Table of degree of spin polarisation near the Fermi level and maximum atomic spin moment for elemental crystals

For 9 elemental crystals, the degree of spin polarisation near the Fermi level and maximum atomic spin moment were calculated with PBEsol, using FLEUR, and are collected in the table below.

```
crystal	structure	degree of spin polarisation (%)	max. spin moment of an atom (μB)
Ni	bcc	58.83	0.546
Tb	hcp	74.43	5.909
Pr	hcp	69.98	1.814
Co	Fd-3m	73.76	1.827
Ni	I4/mmm	66.42	0.610
Co	I4/mmm	77.27	1.784
Co	P6_3/mmc	63.95	1.659
Nd	hcp	85.46	3.583
Mn	bcc	37.84	0.664
```

The largest maximum atomic spin moment belongs to Tb, at 5.909 μB. The smallest maximum atomic spin moment belongs to Ni (bcc), at 0.546 μB. The maximum atomic spin moment mostly follows the degree of spin polarisation near the Fermi level: crystals with a higher degree of spin polarisation near the Fermi level generally show a larger maximum atomic spin moment. An exception can be seen in Co (I4/mmm) and Co (Fd-3m). With a degree of spin polarisation near the Fermi level of 77.27 % against 73.76 %, Co (I4/mmm) has the higher degree of spin polarisation near the Fermi level, and still its maximum atomic spin moment is smaller: 1.784 μB against 1.827 μB for Co (Fd-3m).